**Table of minimum direct gap and density for crystals of space group I-42m that contain tellurium**

I computed the minimum direct gap and density of 13 crystals of space group I-42m that contain tellurium at the PBEsol level with VASP, and the table below summarizes the values.

```
crystal,minimum direct gap (eV),density (g/cm³)
Ca2GaAgTe4,1.30,4.422
Mg2AlCuTe4,1.43,4.492
Mg2GaAgTe4,1.18,4.841
CaCu2SiTe4,1.22,5.092
Li2HgSiTe4,0.83,5.260
CaCu2GeTe4,0.67,5.265
AlCd2CuTe4,0.80,5.639
K2HgSnTe4,0.60,5.688
Zn2GaCuTe4,0.70,5.872
Rb2HgSnTe4,0.81,5.898
Zn2InAgTe4,0.55,5.899
CdCu2SiTe4,0.39,5.904
Cs2HgSnTe4,1.06,5.973
```

In this set, the density is highest for Cs2HgSnTe4 and lowest for Ca2GaAgTe4. Crystals with a larger minimum direct gap tend to have a lower density, although the trend is not without exceptions.

For Cs2HgSnTe4 and CaCu2GeTe4, the trend is reversed: Cs2HgSnTe4 has the larger minimum direct gap of the two (1.06 eV and 0.67 eV), but the density of Cs2HgSnTe4 (5.973 g/cm³) is higher than that of CaCu2GeTe4 (5.265 g/cm³). Separating the 3 crystals that contain calcium from the rest gives mean densities of 4.926 g/cm³ and 5.547 g/cm³, respectively.

I should add that these results say nothing about whether each crystal can actually be made. Some have not been made and exist only on paper.